Table of volume per atom, formation energy, minimum optical phonon frequency and maximum zone-centre phonon frequency without LO shift: crystals that contain zirconium

The table below lists the volume per atom, formation energy, minimum optical phonon frequency and maximum zone-centre phonon frequency without LO shift of 13 crystals that contain zirconium, all calculated with PET-OMAD-S in UPET 0.3.1.

| crystal | volume per atom (Å³) | formation energy (eV/atom) | min. optical phonon at Γ (cm⁻¹) | max. phonon at Γ, no LO shift (cm⁻¹) |
|---|---|---|---|---|
| Zr2Cd (I4/mmm) | 21.29 | −0.15 | 97.89 | 167.11 |
| ZrPt3 (Cu3Au type) | 15.94 | −1.05 | 118.24 | 169.84 |
| ZrCu2Bi2 (P-3m1) | 22.61 | −0.11 | 57.57 | 203.52 |
| Zr3Si3Sb8 (P-6) | 23.34 | 0.03 | −48.24 | 274.03 |
| ZrTaSiGe (Pmmm) | 17.03 | −0.42 | −66.00 | 351.87 |
| Zr4Si3Ge (P2/m) | 17.89 | −0.65 | −108.39 | 358.05 |
| ZrMoSi4 (Cmme) | 14.74 | −0.51 | 103.08 | 359.46 |
| Zr2TaWSi4 (Pmmm) | 16.08 | −0.33 | −99.43 | 370.74 |
| ZrPtSi2 (Pmn2_1) | 15.44 | −0.80 | 101.64 | 371.16 |
| ZrTiSi2Ge2 (F222) | 15.86 | −0.58 | 116.43 | 380.49 |
| ZrNb2PdSi4 (Pm) | 15.47 | −0.63 | 98.03 | 426.76 |
| ZrTi2C3 (Immm) | 10.91 | −0.86 | 236.38 | 661.29 |
| Cs2Zr2Au2PN3 (Fmm2) | 26.12 | −0.55 | −68.94 | 738.69 |

Crystals with a larger volume per atom tend to have a lower minimum optical phonon frequency, though not in every case. An example that goes the other way: the volume per atom of ZrCu2Bi2 (22.61 Å³) is larger than that of Zr2TaWSi4 (16.08 Å³), and still ZrCu2Bi2 has a higher minimum optical phonon frequency, 57.57 cm⁻¹ compared with −99.43 cm⁻¹.

The same happens with ZrPt3 and ZrPtSi2. Although ZrPt3 has a larger volume per atom than ZrPtSi2 (15.94 Å³ versus 15.44 Å³), its minimum optical phonon frequency of 118.24 cm⁻¹ is higher than that of ZrPtSi2, which is 101.64 cm⁻¹. With a volume per atom of 16.08 Å³ for Zr2TaWSi4 and 15.86 Å³ for ZrTiSi2Ge2, the two are almost equal in volume per atom. Their minimum optical phonon frequency values, −99.43 cm⁻¹ and 116.43 cm⁻¹, are not.

The phonon frequencies are listed below. Any negative number here marks an imaginary frequency, which shows that the structure is unstable in this form.